This entry collects outward shift of the neighbours, gap between filled and empty levels and maximum shift of a host atom of 11 point defects in crystals that contain tin. We calculated everything with LDA, using VASP.

\begin{tabular}{lrrrrr}
\hline
crystal & crystal structure & defect & mean outward shift of neighbours (Å) & gap between filled and empty levels (eV) & max. shift of a host atom (Å) \\
\hline
Si3Ge4Sn & Pmm2 & Si-on-Sn antisite, cell of 32 atoms & -0.17 & 0.34 & 0.172 \\
Sn4SeS7 & R3m & Se-on-Sn antisite (next to 6 S), cell of 24 atoms & -0.04 & 0.72 & 0.051 \\
NaSnP & P6\_3mc & Sn vacancy, cell of 23 atoms & -0.28 & 0.00 & 0.355 \\
SiGeSn2 & P3m1 & Sn vacancy (next to 1 Ge and 3 Si), cell of 31 atoms & -0.42 & 0.00 & 0.481 \\
Mg2SiSnN4 & I-4 & Mg vacancy (site 1 of 2), cell of 31 atoms & 0.20 & 0.05 & 0.198 \\
Be2SiSnN4 & I-4 & N vacancy, cell of 31 atoms & 0.07 & 0.00 & 0.402 \\
SnBiSbS4 & – & Sb vacancy, sheet, cell of 27 atoms & 0.13 & 0.00 & 0.307 \\
Si4SnC5 & R3m & Si-on-Sn antisite, cell of 40 atoms & -0.19 & 1.32 & 0.227 \\
Si4Ge3Sn & Pmm2 & Ge vacancy (next to 2 Ge and 2 Sn), cell of 31 atoms & -0.47 & 0.00 & 0.594 \\
HfPdSn & half-Heusler & Pd vacancy, cell of 23 atoms & -0.10 & 0.07 & 0.107 \\
Hf3SnO8 & P3m1 & Sn-on-Hf antisite (site 3 of 3), cell of 36 atoms & 0.00 & 3.23 & 0.021 \\
\hline
\end{tabular}

There is a general tendency for a larger maximum shift of a host atom to come with a smaller gap between filled and empty levels. The Si-on-Sn antisite in Si4SnC5 and the Pd vacancy in HfPdSn don't fit this. The maximum shift of a host atom of the Si-on-Sn antisite in Si4SnC5 is larger (0.227 Å vs. 0.107 Å), but its gap between filled and empty levels of 1.32 eV is larger than the 0.07 eV of the Pd vacancy in HfPdSn.